**Work function, mean nearest-neighbour distance and surface energy in films with (001) faces, calculated values**

Calculated data: work function, mean nearest-neighbour distance and surface energy of 8 films with (001) faces. Method: PBE. Program: unnamed code.

| crystal | crystal structure | film | work function (eV) | mean nearest-neighbour distance (Å) | surface energy (J/m²) |
|---|---|---|---|---|---|
| Al2Co(001) | I4/mmm | 4.1 Å | 3.81 | 2.520 | 1.55 |
| SrSi2(001) | P4_132 | 6.6 Å | 3.39 | 2.632 | 0.82 |
| NiSi(001) | Pnma | 11.3 Å | 4.46 | 2.284 | 1.90 |
| Al6Co(001) | C2/m | 6.3 Å | 4.10 | 2.634 | 0.89 |
| TiC(001) | rock salt | 6.4 Å | 4.44 | 2.128 | 1.68 |
| Fe(001) | bcc | 14.2 Å | 3.90 | 2.447 | 2.58 |
| S(001) | Cmmm | 7.7 Å | 4.73 | 2.364 | 0.03 |
| ZrSi2(001) | Cmcm | 3.7 Å | 4.18 | 2.492 | 1.55 |

A larger mean nearest-neighbour distance mostly goes with a smaller work function in this table. An example that breaks the trend is Al6Co(001), whose mean nearest-neighbour distance of 2.634 Å is larger than the 2.520 Å of Al2Co(001), but whose work function of 4.10 eV is larger than the 3.81 eV of Al2Co(001). S(001) and TiC(001) do not follow the trend either. The mean nearest-neighbour distance of S(001) (2.364 Å) is larger than that of TiC(001) (2.128 Å), but the work function of S(001) (4.73 eV) is larger than the work function of TiC(001) (4.44 eV). Similar mean nearest-neighbour distance does not mean similar work function here. SrSi2(001) and Al6Co(001) have 2.632 Å and 2.634 Å, but 3.39 eV and 4.10 eV. Work function ranges from 3.39 eV for SrSi2(001) to 4.73 eV for S(001).